# Minimum direct gaps of crystals that contain sulfur

This table holds the minimum direct gaps of 12 crystals that contain sulfur. The numbers come from WC calculations run in GPAW. We did not relax the structures with the same method. The relaxation was done before, with r2SCAN. The mean atomic mass is not a calculated result. It follows from the formula.

```
crystal,structure,mean atomic mass (u),minimum direct gap (eV)
Mg3ZnS4,P4/mmm,33.3,1.577
MgZnSeS,R3m,50.2,1.587
MgBeHgS3,P3m1,55.0,1.152
PbSO3,P2_1/m,57.5,3.120
CdZnS2,P3m1,60.5,1.177
Zn4TeSe2S,I-42m,72.4,1.227
Zn3CdTeSeS2,Cm,72.4,0.334
In2Se2S,Imm2,83.9,0.685
Cd2SeS,P3m1,84.0,0.584
ZnHgSeS,P3m1,94.3,0.193
Cd3HgSe2S2,P3m1,95.0,0.154
PbS,rock salt,119.6,0.367
```

- The minimum direct gap spans from 0.154 eV for Cd3HgSe2S2 to 3.120 eV for PbSO3.
- Crystals with a higher mean atomic mass tend to have a smaller minimum direct gap.
- Take PbSO3 and Mg3ZnS4. The mean atomic mass of PbSO3 is higher (57.5 u vs. 33.3 u), but its minimum direct gap is larger (3.120 eV vs. 1.577 eV). This goes against the trend.
- Zn4TeSe2S and MgBeHgS3 are also an exception. Zn4TeSe2S has the higher mean atomic mass (72.4 u against 55.0 u). But its minimum direct gap is larger: 1.227 eV against 1.152 eV.
- Group the crystals by whether they contain selenium. The 7 that do have a mean minimum direct gap of 0.681 eV. Those that do not have a mean of 1.479 eV.